VASP calculations at the PBEsol level were carried out for 10 crystals that contain carbon, and the resulting electronic permittivity and linear thermal expansion coefficient at 300 K are tabulated below.

| crystal | structure | electronic relative permittivity | linear thermal expansion at 300 K (×10⁻⁶/K) |
|---|---|---|---|
| TiSiC2 | P3m1 | 12.9 | 2.16 |
| HfSiC2 | P3m1 | 12.0 | 2.83 |
| Al4C3 | R-3m | 8.1 | 5.76 |
| SiC | P6_3mc | 7.2 | 2.29 |
| SiC | wurtzite | 7.2 | 2.27 |
| Be2C | antifluorite | 7.0 | 6.43 |
| CaCN2 | R-3m | 3.4 | 9.29 |
| MgCN2 | R-3m | 3.4 | 10.82 |
| CO2 | P4_32_12 | 3.3 | 5.81 |
| CaZnC2O6 | R-3 | 3.1 | 8.79 |

The largest linear thermal expansion coefficient at 300 K in the table is found for MgCN2 (10.82 ×10⁻⁶/K), the smallest for TiSiC2 (2.16 ×10⁻⁶/K). The electronic permittivity is mostly lower where the linear thermal expansion coefficient at 300 K is larger. Against this trend, the electronic permittivity of HfSiC2 (12.0) is higher than that of SiC (wurtzite) (7.2), even though the linear thermal expansion coefficient at 300 K of HfSiC2 (2.83 ×10⁻⁶/K) is larger than that of SiC (wurtzite) (2.27 ×10⁻⁶/K). When the 4 crystals that contain silicon are taken separately, their mean linear thermal expansion coefficient at 300 K is 2.39 ×10⁻⁶/K, against 7.82 ×10⁻⁶/K for all others. The linear thermal expansion coefficient at 300 K of Al4C3 (5.76 ×10⁻⁶/K) is nearly the same as that of CO2 (5.81 ×10⁻⁶/K), but the electronic permittivity differs clearly: 8.1 against 3.3.